We calculate formation energy and band gap for 9 crystals that contain indium with PBEsol, using ABINIT 10.8.3, and list them below. Calculations with PBEsol usually give band gaps smaller than experiment.

```
crystal     structure  formation energy (eV/atom)  band gap (eV)
InSi            I-4m2                       0.364           0.00
GaInSb2N4        P3m1                       0.280           0.00
InCu5            Pmm2                       0.080           0.00
GaInN2             Pm                       0.037           0.44
In4AsP3           R3m                      −0.198           0.19
AlIn2AsP2        P3m1                      −0.271           0.63
Al3GaInAs5         Cm                      −0.356           0.89
GaInH6N2F6         Cm                      −1.607           4.81
ScInSi2O7        C2/c                      −2.780           3.57
```

Crystals with a higher formation energy tend to have a smaller band gap. Exceptions exist, among them GaInN2 and In4AsP3. The formation energy of GaInN2 is higher (0.037 eV/atom versus −0.198 eV/atom), while its band gap is larger (0.44 eV versus 0.19 eV).